**Crystals of space group P2_1 that contain iridium: lattice parameter b, lattice parameter a and formation energy**

Listed here are 7 crystals of space group P2_1 that contain iridium with their lattice parameter b, lattice parameter a and formation energy, all calculated with PET-OMat-S using UPET 0.3.1.

\begin{tabular}{lrrr}
\hline
crystal & b (Å) & a (Å) & formation energy (eV/atom) \\
\hline
PdIrGe2 & 4.9821 & 4.97 & -0.254 \\
Ir2SiGe & 4.8438 & 4.86 & -0.353 \\
CoIrGe2 & 4.7855 & 4.85 & -0.181 \\
IrRuSiGe & 4.9041 & 4.81 & -0.394 \\
Al2CoIr & 4.7616 & 4.73 & -0.620 \\
CoIrSiGe & 4.6337 & 4.64 & -0.364 \\
CoIrSi2 & 4.6325 & 4.59 & -0.572 \\
\hline
\end{tabular}

On the whole, a larger lattice parameter b goes with a larger lattice parameter a. One departure from the tendency involves IrRuSiGe and Ir2SiGe. Although IrRuSiGe has the larger lattice parameter b of the two, at 4.9041 Å against 4.8438 Å, its lattice parameter a of 4.81 Å is smaller than the 4.86 Å of Ir2SiGe. The mean lattice parameter a is 4.70 Å for the 4 crystals that contain cobalt and 4.88 Å for the remainder.